For 7 crystals of three elements, we calculated the volume per atom and density with r2SCAN+D3(BJ), using VASP. The results are collected in the table below. The column for the mean atomic mass is derived from the formula rather than from the calculations.

```
crystal   structure  volume per atom (Å³)  mean atomic mass (u)  density (g/cm³)
AlB2As3       P-3m1                16.585                 45.56              4.6
Mo8TeSe3       P3m1                17.186                 94.34              9.1
PtSeS          P3m1                19.829                102.04              8.5
VSb2S6           R3                22.525                 54.09              4.0
Sn3Se4S2       C2/m                25.245                 81.79              5.4
In2TeSe          P1                29.968                109.05              6.0
In3Sb2As      I-4m2                32.412                110.48              5.7
```

As a rule, though not without exceptions, the crystals with the larger volumes per atom also show the higher mean atomic masses. VSb2S6 runs against this trend. Its volume per atom is larger than that of Mo8TeSe3 (22.525 Å³ against 17.186 Å³), yet its mean atomic mass is lower (54.09 u against 94.34 u).